## Crystals of space group Cmmm: bulk modulus, longitudinal speed of sound and volume per atom

For 10 crystals of space group Cmmm, we calculated the bulk modulus, longitudinal speed of sound and volume per atom with r2SCAN, using the unnamed code. The results are collected in the table below.

\begin{tabular}{lrrr}
\hline
crystal & bulk modulus (GPa) & longitudinal speed of sound (km/s) & volume per atom (Å³) \\
\hline
TiSiO4 & 269.12 & 10.654 & 9.09 \\
TiGeO4 & 240.91 & 9.008 & 9.88 \\
Ta3NbC4 & 329.87 & 7.025 & 11.14 \\
TiSnO4 & 220.99 & 8.037 & 11.25 \\
ScWO4 & 220.97 & 7.031 & 11.58 \\
MgZnO2 & 126.14 & 6.520 & 12.33 \\
LaWO4 & 174.12 & 5.724 & 14.45 \\
ZnCdO2 & 115.82 & 4.881 & 14.54 \\
SnPb3Te4 & 42.46 & 3.224 & 34.26 \\
Cs2PtI2Cl2 & 9.74 & 1.995 & 41.79 \\
\hline
\end{tabular}

In most cases, the crystal with the larger volume per atom has the lower longitudinal speed of sound. Against the tendency, the longitudinal speed of sound of TiSnO4 is higher than that of Ta3NbC4 (8.037 km/s against 7.025 km/s), even though TiSnO4 has the larger volume per atom (11.25 Å³ against 11.14 Å³).